Table of electron affinity, minimum direct gap and ionisation energy for films with (10-11) faces

Listed below are 9 films with (10-11) faces with their electron affinity, minimum direct gap and ionisation energy, as obtained from PBEsol calculations in Quantum ESPRESSO 7.5.

\begin{tabular}{lrrrrr}
\hline
crystal & crystal structure & film & electron affinity (eV) & minimum direct gap (eV) & ionisation energy (eV) \\
\hline
BaCd2Sb2(10-11) & P-3m1 & 7.3 Å & 3.17 & 0.9 & 3.8 \\
B6As(10-11) & R-3m & 9.7 Å & 5.29 & 0.3 & 5.5 \\
C(10-11) & R-3 & 10.2 Å, H-capped & 1.01 & 4.2 & 3.9 \\
Li2ZrN2(10-11) & P-3m1 & 10.0 Å & 2.30 & 1.5 & 3.5 \\
Si(10-11) & R-3 & 10.4 Å, H-capped & 3.94 & 0.8 & 4.3 \\
Ga2O3(10-11) & R-3c & 4.1 Å & 4.74 & 2.4 & 7.1 \\
Y2TeO6(10-11) & R-3 & 19.5 Å & 3.16 & 2.9 & 6.0 \\
SiGe3(10-11) & R-3m & 6.8 Å, H-capped & 3.53 & 1.2 & 4.7 \\
SrCd2Sb2(10-11) & – & 7 Å, Sr at the surface & 3.53 & 0.8 & 4.2 \\
\hline
\end{tabular}

For most crystals in the table, a larger minimum direct gap is accompanied by a smaller electron affinity. Against this tendency, the electron affinity of Ga2O3(10-11) (4.74 eV) is larger than that of BaCd2Sb2(10-11) (3.17 eV), even though the minimum direct gap of Ga2O3(10-11) (2.4 eV) is larger than that of BaCd2Sb2(10-11) (0.9 eV). The largest minimum direct gap in the table is found for C(10-11) (4.2 eV), the smallest for B6As(10-11) (0.3 eV).